### Titanium vacancies: computed defect formation energy and outward shift of the neighbours

For 11 titanium vacancies we compute the defect formation energy and outward shift of the neighbours with PBEsol in VASP 6.6.1. The table gives the values.

```
crystal   crystal structure                                              defect  defect formation energy (eV)  mean outward shift of neighbours (Å)
CdTiO3                 Imma                        Ti vacancy, cell of 39 atoms                         15.08                                 0.126
Ti3WO8                 Cmmm          Ti vacancy (site 1 of 2), cell of 23 atoms                          4.19                                 0.124
HfTi3O8                Cmmm          Ti vacancy (site 2 of 2), cell of 23 atoms                         15.49                                 0.121
Ti4CN3                 R-3m  Ti vacancy (next to 3 C and 3 N), cell of 31 atoms                          5.90                                 0.059
Ti2TaWN2               P4mm          Ti vacancy (site 1 of 2), cell of 23 atoms                          2.44                                 0.033
Ti5Si3             P6_3/mcm         Ti vacancy (15-fold site), cell of 31 atoms                          2.50                                 0.002
TiAl6W                 Cmmm                        Ti vacancy, cell of 31 atoms                          2.28                                -0.016
TiAl2              I4_1/amd                        Ti vacancy, cell of 23 atoms                          2.17                                -0.020
Ti3TaAl8               Imm2          Ti vacancy (site 3 of 3), cell of 23 atoms                          2.07                                -0.021
YTiGe                P4/nmm                        Ti vacancy, cell of 23 atoms                          2.45                                -0.029
TiCo2           cubic Laves                        Ti vacancy, cell of 23 atoms                          2.08                                -0.036
```

Crystals with a higher defect formation energy mostly have a larger outward shift of the neighbours as well. The Ti vacancy in YTiGe departs from this tendency. Its defect formation energy is higher than that of the Ti vacancy in TiAl6W (2.45 eV against 2.28 eV), but its outward shift of the neighbours is smaller (-0.029 Å against -0.016 Å). Averaging over the 3 crystals that contain oxygen, we obtain an outward shift of the neighbours of 0.124 Å. The remaining crystals average -0.004 Å. The defects are neutral, and their energies refer to atoms exchanged with the pure elements.